For 9 crystals that contain gallium, the effective electron mass, band gap and effective hole mass listed here come from calculations with PBE, carried out in VASP.

\begin{tabular}{lrrrr}
\hline
crystal & structure & electron mass (mₑ) & band gap (eV) & hole mass (mₑ) \\
\hline
GaInCu2S4 & I-4 & 0.072 & 0.3 & 0.225 \\
Al2Ga3Sb2As2P & Cm & 0.046 & 0.3 & 0.267 \\
AlGa2In3N6 & P31m & 0.079 & 0.5 & 0.221 \\
GaBSbP & R3m & 0.312 & 0.7 & 0.190 \\
Al5GaIn2N8 & P3m1 & 0.234 & 0.9 & 0.782 \\
Al5GaInAs6P & Cm & 0.087 & 1.1 & 0.213 \\
Sc2AlGaN4 & Pmm2 & 0.816 & 1.4 & 0.476 \\
Ga3AlN4 & Pm & 0.198 & 2.2 & 0.559 \\
Al2Ga2GeO8 & Cm & 0.318 & 2.7 & 3.056 \\
\hline
\end{tabular}

Broadly speaking, a larger band gap goes hand in hand with a larger effective electron mass in this table. The comparison between Al5GaInAs6P and GaBSbP breaks the pattern. The band gap is 1.1 eV for Al5GaInAs6P and 0.7 eV for GaBSbP, but the effective electron mass of Al5GaInAs6P, 0.087 mₑ, is smaller than the 0.312 mₑ found for GaBSbP.

Averaged over the 4 crystals that contain indium, the effective electron mass comes to 0.118 mₑ. The remaining crystals average 0.338 mₑ. The effective electron mass spans a range from 0.046 mₑ for Al2Ga3Sb2As2P up to 0.816 mₑ for Sc2AlGaN4.